Calculated values of density and volume per atom follow for 6 crystals of space group Fm-3m that contain magnesium. Method: PBEsol. Program: VASP. Note on the mass column: it is taken from the formula and was not calculated.

| crystal | density (g/cm³) | volume per atom (Å³) | mean atomic mass (u) |
|---|---|---|---|
| Mg | 1.5 | 27.51 | 24 |
| Ca3Mg | 1.7 | 34.91 | 36 |
| MgBe3 | 2.0 | 10.80 | 13 |
| Sr3Mg | 2.8 | 42.27 | 72 |
| Ba3Mg | 3.9 | 45.95 | 109 |
| MgRe3 | 16.5 | 14.65 | 146 |

In most cases, a higher mean atomic mass goes with a higher density. The trend fails for Mg and MgBe3. Of the two, Mg has the higher mean atomic mass, at 24 u against 13 u. Yet its density of 1.5 g/cm³ is lower than the 2.0 g/cm³ of MgBe3.

The volume per atom of Mg is 27.51 Å³. For MgBe3 it is 10.80 Å³. This is why Mg is less dense, even with heavier atoms. Density equals mean atomic mass divided by volume per atom. Ca3Mg 1.7 g/cm³, Sr3Mg 2.8 g/cm³, Ba3Mg 3.9 g/cm³: one element steps down its group, and the density goes up at every step.